**Calculated minimum direct gaps across crystals of space group P-3m1**

We run VASP 6.6.1 with LDA on 11 crystals of space group P-3m1 and report their calculated minimum direct gaps in the table. A relaxation with PBE precedes these calculations and fixes the structures. We derive the mean atomic mass from the formula, not from the calculations.

\begin{tabular}{lrr}
\hline
crystal & minimum direct gap (eV) & mean atomic mass (u) \\
\hline
KAlMo2O8 & 4.0 & 32.16 \\
SrMg2N2 & 1.7 & 32.85 \\
Y2O3 & 4.3 & 45.16 \\
Y2SO2 & 3.1 & 48.37 \\
Zr2HfO6 & 3.5 & 50.77 \\
Sr2H3I & 2.3 & 50.86 \\
Li3Bi2PS6 & 0.5 & 55.18 \\
Na3Bi2PS6 & 0.6 & 59.19 \\
CaMg2Bi2 & 0.4 & 101.33 \\
Pb6SeS5 & 0.3 & 123.54 \\
Pb3SeS2 & 0.3 & 127.45 \\
\hline
\end{tabular}

The 4 crystals that contain oxygen have a mean minimum direct gap of 3.7 eV, the others one of 0.9 eV. A larger minimum direct gap tends to go with a lower mean atomic mass in this set. Zr2HfO6 and SrMg2N2 run against this tendency: Zr2HfO6 has the larger minimum direct gap of the two (3.5 eV against 1.7 eV), yet its mean atomic mass, 50.77 u, is higher than that of SrMg2N2, 32.85 u.

These results leave open whether all of the crystals can be made. Several exist only on paper.